Calculated effective electron mass and band gap for crystals that contain indium

We calculate the effective electron mass and band gap of 6 crystals that contain indium with LAK, running VASP, and collect the results in this table. The calculations start from structures already relaxed with PBEsol. Unlike the other columns, the mean atomic mass follows from the formula rather than from the calculations.

| crystal | structure | electron mass (mₑ) | band gap (eV) | mean atomic mass (u) |
|---|---|---|---|---|
| In2Sb2Te3S3 | Cm | 0.3 | 0.84 | 95.2 |
| In7AsP6 | R3m | 0.1 | 1.30 | 76.0 |
| AlGaInN3 | P3m1 | 0.2 | 1.54 | 42.3 |
| MnInBr3 | R3m | 0.7 | 2.17 | 81.9 |
| In5Cl9 | R-3c | 0.6 | 3.29 | 63.8 |
| ScAlGaInO6 | R3 | 0.4 | 4.07 | 35.2 |

In most cases, a crystal whose mean atomic mass is higher has a smaller band gap. The tendency does not hold for MnInBr3 and In7AsP6. Although MnInBr3 has a higher mean atomic mass (81.9 u, against 76.0 u for In7AsP6), its band gap of 2.17 eV is larger than the 1.30 eV of In7AsP6. The band gap ranges from 0.84 eV for In2Sb2Te3S3 to 4.07 eV for ScAlGaInO6.